### Computed bulk modulus and maximum zone-centre phonon frequency without LO shift for crystals that contain germanium

Calculations with MACE-MPA-0, performed in MACE, provide the bulk modulus and maximum zone-centre phonon frequency without LO shift of the 17 crystals that contain germanium shown below.

| crystal | structure | bulk modulus (GPa) | max. phonon at Γ, no LO shift (cm⁻¹) |
|---|---|---|---|
| ZnCoRuGe | F-43m | 190.2 | 205 |
| NiPd5Ge3 | Amm2 | 148.7 | 245 |
| TiPtSiGe | Pmn2_1 | 135.3 | 298 |
| CoNiGe4 | P4/nmm | 122.5 | 225 |
| SrInGe | Pnma | 36.1 | 136 |
| Si5Ge5Sn2 | P3m1 | 69.7 | 387 |
| YMn2Ge2C | P4/mmm | 143.7 | 490 |
| SiGeSn2 | Pmm2 | 51.2 | 291 |
| Si9Ge | R3m | 84.4 | 418 |
| VPd4Ge | P-6m2 | 151.0 | 193 |
| HfCoSiGe | Pm | 102.3 | 418 |
| CuGeBiSe | R3m | 46.8 | 224 |
| GeSn2C | R3m | 73.4 | 474 |
| CoCuSiGe | Pm | 124.2 | 348 |
| CoNi2RuGe4 | Pm | 136.9 | 258 |
| W2Si3Ge | Imma | 275.9 | 396 |
| HfGeO4 | Pc | 183.8 | 740 |

The highest bulk modulus belongs to W2Si3Ge (275.9 GPa), the lowest to SrInGe (36.1 GPa). No clear relation between the maximum zone-centre phonon frequency without LO shift and the bulk modulus is apparent in this table. A mean bulk modulus of 64.8 GPa is found for the 3 crystals that contain tin, against 134.4 GPa for all others in the table.